**Calculated surface energy, work function and mean nearest-neighbour distance of films with (010) faces**

For 11 films with (010) faces, the surface energy, work function and mean nearest-neighbour distance were calculated with PBEsol using VASP, and the results are gathered in the following table.

| crystal | crystal structure | film | surface energy (J/m²) | work function (eV) | mean nearest-neighbour distance (Å) |
|---|---|---|---|---|---|
| W2Mo(010) | Fmmm | 6.7 Å | 3.481 | 4.900 | 2.6633 |
| NbW3(010) | Cmmm | 9.0 Å | 3.284 | 4.764 | 2.6954 |
| W3Mo2(010) | Fmmm | 4.4 Å | 3.264 | 4.642 | 2.5651 |
| MgZnO2(010) | Cmmm | 7.8 Å | 3.220 | 5.062 | 1.8993 |
| TiAl3NiPt(010) | Amm2 | 7.8 Å | 1.855 | 4.452 | 2.5822 |
| ZrSi(010) | NiAs type | 9.6 Å | 1.368 | 4.408 | 2.6678 |
| Al3Cu(010) | R-3m | 4.2 Å | 1.237 | 4.525 | 2.6224 |
| CeSi(010) | Pnma | 5.8 Å | 1.225 | 3.251 | 2.6987 |
| RuTe2(010) | Pnnm | 9.6 Å | 1.175 | 4.732 | 2.5615 |
| In2Pd(010) | I4/mmm | 5.5 Å | 0.853 | 4.281 | 2.8557 |
| CuAg3Sn2(010) | Immm | 6.3 Å | 0.838 | 4.353 | 2.7246 |

The mean nearest-neighbour distance and the work function tend to run in opposite directions here: a larger mean nearest-neighbour distance usually goes together with a smaller work function. NbW3(010) runs against this tendency: its mean nearest-neighbour distance of 2.6954 Å is larger than that of TiAl3NiPt(010) (2.5822 Å), yet its work function, 4.764 eV, is larger than the 4.452 eV found for TiAl3NiPt(010). The comparison of W2Mo(010) with W3Mo2(010) gives a further exception. Here the larger mean nearest-neighbour distance belongs to W2Mo(010) (2.6633 Å, against 2.5651 Å for W3Mo2(010)), while the work function of W2Mo(010), at 4.900 eV, is larger than the 4.642 eV found for W3Mo2(010). Within this set, In2Pd(010) has the largest mean nearest-neighbour distance, at 2.8557 Å, whereas MgZnO2(010) has the smallest mean nearest-neighbour distance, at 1.8993 Å. NbW3(010) and CeSi(010) have nearly the same mean nearest-neighbour distance, 2.6954 Å and 2.6987 Å, yet their values of work function differ clearly, at 4.764 eV and 3.251 eV.